Calculated values of maximum shift of a host atom and density of states near the Fermi level for 7 point defects in crystals that contain copper are collected in the table. The calculations used LDA in CP2K 2026.2.

```
crystal	crystal structure	defect	max. shift of a host atom (Å)	DOS within 0.4 eV of the Fermi level (states/eV per atom)
CaCuP	P6_3/mmc	Ca vacancy, cell of 23 atoms	0.07	0.217
Mg3CuO4	Pm-3m	O vacancy (next to 6 Mg), cell of 31 atoms	0.05	0.253
Cu3Sn	P6_3/mmc	Cu vacancy, cell of 23 atoms	0.11	0.276
Al2Cu	antifluorite	C interstitial, cell of 25 atoms	0.43	0.287
CuAsS	Pnma	As vacancy, cell of 23 atoms	0.43	0.302
TiAl4Cu	I-4m2	N interstitial, cell of 25 atoms	0.23	0.425
CdCu3S4	P3m1	Cu vacancy (site 2 of 3), cell of 31 atoms	0.24	0.667
```

The Cu vacancy in CdCu3S4 shows the highest density of states near the Fermi level here (0.667 states/eV per atom), the Ca vacancy in CaCuP the lowest (0.217 states/eV per atom). In most cases, the maximum shift of a host atom is larger where the density of states near the Fermi level is higher. Against the trend, the maximum shift of a host atom of the N interstitial in TiAl4Cu (0.23 Å) is smaller than that of the C interstitial in Al2Cu (0.43 Å), even though the density of states near the Fermi level of the N interstitial in TiAl4Cu is higher, 0.425 states/eV per atom against 0.287 states/eV per atom.